Point defects in crystals that contain copper compared by change in volume per atom and distance to the site's neighbours

The table lists the change in volume per atom and distance to the site's neighbours of 9 point defects in crystals that contain copper, calculated with r2SCAN in the unnamed plane-wave code.

```
crystal      crystal structure                      defect  change in volume (%)  mean distance to neighbours (Å)
ZnCuAgSnTe4                I-4  In-doped, cell of 32 atoms                  -0.6                           2.8102
Al6CuRh                 P4/mmm  Ge-doped, cell of 32 atoms                  -0.2                           2.8015
Ba2CuO2F                  R-3m  Ni-doped, cell of 42 atoms                  -0.2                           1.7572
Ba2CuHgS4               P4/mmm  Se-doped, cell of 32 atoms                   0.7                           2.4308
KCuH3                   I4/mcm  Ba-doped, cell of 40 atoms                   0.7                           2.7562
GaCuS2                  Pmn2_1                    12.5% Ge                   1.7                           2.5526
ZnCu2GeTe4               I-42m  In-doped, cell of 32 atoms                   2.3                           2.8260
Cu2ZnSnSe4                 I-4  As-doped, cell of 32 atoms                   3.8                           2.6455
Cu2O                     Pn-3m  Sn-doped, cell of 24 atoms                   4.6                           2.2803
```

The change in volume per atom ranges from -0.6 % for In-doped ZnCuAgSnTe4 to 4.6 % for Sn-doped Cu2O. No clear link between change in volume per atom and distance to the site's neighbours appears in these data.